### Values of minimum direct gap and effective hole mass for a set of crystals that contain zirconium

For 13 crystals that contain zirconium, I calculated the minimum direct gap and effective hole mass with PBE in CP2K, and the results are in the table below. For the geometries, I used structures relaxed with PBEsol. Unlike the other columns, the mean atomic mass is simply worked out from the formula.

```
crystal     structure  minimum direct gap (eV)  hole mass (mₑ)  mean atomic mass (u)
ZrHfGeSnO8        I-4                      3.7            2.84                 49.09
BaZrSnPbO6       Pmmm                      3.1            0.60                 65.05
ZrHfPb2O6         R3m                      3.0            0.76                 78.01
Zr2SiSnO8        Cmm2                      2.8            2.08                 38.10
Zr2TiPb3O9       Amm2                      2.8            0.52                 66.39
Zr2TiPb3O9         Pm                      2.7            0.54                 66.39
BaSrZrTiO6       Pmmm                      2.4            1.23                 46.00
ZrTiPb2O6        I4/m                      2.3            0.68                 64.95
ZrTiSnPbO6       Pmm2                      2.2            0.49                 56.10
Zr2Pb3O7       I4/mmm                      2.0            0.51                 76.34
Ce2ZrO6         P-3m1                      2.0            1.88                 51.94
Zr2GeSnO8        Pmm2                      1.0            1.39                 41.81
ZrSn3S8          R-3m                      0.7            0.89                 58.65
```

For these crystals, the mean atomic mass does not follow the minimum direct gap in any obvious way. Looking at minimum direct gap, ZrHfGeSnO8 comes out highest at 3.7 eV and ZrSn3S8 lowest at 0.7 eV.